## Table of mean nearest-neighbour distance and surface energy: films that contain lanthanum

The following table holds 9 films that contain lanthanum together with their mean nearest-neighbour distance and surface energy, all calculated by me with PET-OMAD-S in UPET 0.3.1.

| crystal | crystal structure | film | mean nearest-neighbour distance (Å) | surface energy (J/m²) |
|---|---|---|---|---|
| LaHg2(11-20) | P6/mmm | 5.0 Å | 3.1587 | 0.8 |
| LaTe(001) | rock salt | 6.4 Å | 3.1563 | 0.4 |
| LaAu(010) | Cmcm | 17.0 Å | 3.1370 | 0.6 |
| LaAs(001) | rock salt | 12.4 Å | 2.9654 | 0.5 |
| LaIrGe3(100) | I4mm | 4.4 Å | 2.5779 | 1.0 |
| La4S3N2(100) | Pnnm | 6.8 Å | 2.5220 | 0.5 |
| LaNiSi(110) | I4_1md | 7.4 Å | 2.4778 | 1.0 |
| LaCu2Si2(100) | I4/mmm | 4.1 Å | 2.4593 | 1.4 |
| LaYO3(11-20) | P-3m1 | 5.7 Å | 2.2300 | 1.1 |

- I find the highest surface energy for LaCu2Si2(100) (1.4 J/m²) and the lowest for LaTe(001) (0.4 J/m²).
- In most cases, the crystal with the higher surface energy has the smaller mean nearest-neighbour distance.
- Not every pair follows this. For LaHg2(11-20) the surface energy is 0.8 J/m² and for LaAs(001) it is 0.5 J/m², so LaHg2(11-20) has the higher surface energy, yet the mean nearest-neighbour distance of LaHg2(11-20), 3.1587 Å, is larger than that of LaAs(001), 2.9654 Å.